Table of mean nearest-neighbour distance, electron affinity, minimum direct gap and surface energy for films with (100) faces

For each of 19 films with (100) faces, the table records the mean nearest-neighbour distance, electron affinity, minimum direct gap and surface energy as calculated with r2SCAN in the unnamed code.

```
crystal          crystal structure    film  mean nearest-neighbour distance (Å)  electron affinity (eV)  minimum direct gap (eV)  surface energy (J/m²)
Sr2MgSb2(100)               Cmc2_1   4.7 Å                               2.9512                   2.975                     0.81                  0.718
Sr2Ca2Bi2O(100)               Imm2   4.8 Å                               2.6953                   1.835                     0.81                  0.607
Cd6TeS5(100)                    C2   6.3 Å                               2.5123                   3.897                     1.90                  0.473
ThSO(100)                   P4/nmm   9.8 Å                               2.5106                   2.792                     2.32                  1.198
Zn2GeSnAs4(100)                I-4  11.5 Å                               2.4466                   4.599                     0.77                  0.901
Ag3PSe4(100)                Pmn2_1  15.7 Å                               2.3685                   4.275                     1.33                  0.272
Cu2GeSe2S(100)              Cmc2_1  17.3 Å                               2.2861                   4.381                     0.54                  0.209
Sc5AlN6(100)                  C2/m   6.6 Å                               2.1320                   2.509                     0.86                  1.237
Hf2N2O(100)                   C2/m  17.8 Å                               2.0955                   2.609                     2.49                  1.803
KLaTiO4(100)                P4/nmm   7.6 Å                               2.0936                   1.368                     3.42                  0.907
Ca2PtO4(100)                  Pbam   5.7 Å                               2.0685                   3.472                     0.76                  1.974
Sr2ZrTiO6(100)                I4/m   5.7 Å                               2.0114                   1.598                     4.05                  1.081
HfO2(100)                   Pca2_1  13.2 Å                               2.0075                   2.720                     4.67                  1.579
MgSb2O6(100)              P4_2/mnm   4.7 Å                               1.9257                   6.022                     2.39                  1.465
GaInO3(100)                   C2/m  19.1 Å                               1.9006                   4.477                     2.47                  0.590
BiVO4(100)                I4_1/amd  11.0 Å                               1.8058                   4.876                     2.81                  0.376
AlGaTeO6(100)              P-42_1m   4.6 Å                               1.8000                   5.790                     2.63                  1.293
CaLi2SiO4(100)               I-42m  12.6 Å                               1.7905                   2.722                     4.41                  1.181
ScPO4(100)                     I-4  11.4 Å                               1.5924                   3.372                     3.37                  0.932
```

Of the crystals listed, Sr2MgSb2(100) has the largest mean nearest-neighbour distance, at 2.9512 Å, and ScPO4(100) the smallest, at 1.5924 Å. Crystals with a larger minimum direct gap tend to have a smaller mean nearest-neighbour distance, although the relation is not strict. Compared with Ca2PtO4(100), ThSO(100) has the larger minimum direct gap (2.32 eV against 0.76 eV) and yet the larger mean nearest-neighbour distance (2.5106 Å against 2.0685 Å).